# Crystals of space group I-42m and their effective electron mass and longitudinal speed of sound

The table lists the effective electron mass and longitudinal speed of sound of 7 crystals of space group I-42m, calculated with LDA in SIESTA.

```
crystal     electron mass (mₑ)  longitudinal speed of sound (km/s)
MgCu2SiS4                0.242                                 6.0
AlCd2AgS4                0.166                                 4.7
CaAg2GeO4                0.220                                 4.7
Zn2AlAgS4                0.180                                 5.3
AlCd2AgSe4               0.088                                 3.9
Cd4TeSeS2                0.074                                 3.8
Si7Sn                    0.261                                 7.2
```

The longitudinal speed of sound is highest for Si7Sn and lowest for Cd4TeSeS2. On the whole, the effective electron mass and the longitudinal speed of sound rise together, with a larger effective electron mass mostly matching a higher longitudinal speed of sound. CaAg2GeO4 and Zn2AlAgS4 run against this tendency. CaAg2GeO4 has the larger effective electron mass of the two (0.220 mₑ against 0.180 mₑ), yet its longitudinal speed of sound is lower (4.7 km/s against 5.3 km/s). A mean longitudinal speed of sound of 4.1 km/s is found for the 3 crystals that contain cadmium, while the other crystals average 5.8 km/s.